The table below gives the electron affinity and mean nearest-neighbour distance of 17 single layers that contain selenium, calculated with r2SCAN in GPAW.

| crystal | electron affinity (eV) | mean nearest-neighbour distance (Å) |
|---|---|---|
| Al4GaInTe3Se3 | 3.605 | 2.5157 |
| HfSe2 | 4.912 | 2.6751 |
| BiSbSe3 | 4.909 | 2.8627 |
| ZrHf4Se10 | 4.993 | 2.6748 |
| HfTeSe | 4.706 | 2.7468 |
| Sc2Te2Se | 4.925 | 2.8338 |
| HfTiSe2S2 | 5.463 | 2.5046 |
| MnBi2Se4 | 4.543 | 2.7985 |
| HfSnSe3S | 6.151 | 2.6212 |
| WMoSeS3 | 4.123 | 2.4234 |
| ZrSnSe2S2 | 6.199 | 2.6220 |
| Pt2SnSe4S2 | 4.351 | 2.4685 |
| GeSn2Se6 | 5.483 | 2.6314 |
| ZrHf3Se8 | 5.000 | 2.6768 |
| VSeS | 5.456 | 2.4070 |
| GeSeS | 5.736 | 2.4691 |
| HfPtSe2S2 | 5.135 | 2.4690 |

In this table the electron affinity and the mean nearest-neighbour distance vary without any obvious connection to one another. At 2.8627 Å, the mean nearest-neighbour distance of BiSbSe3 exceeds that of every other entry, and at 2.4070 Å, the mean nearest-neighbour distance of VSeS is below all the rest.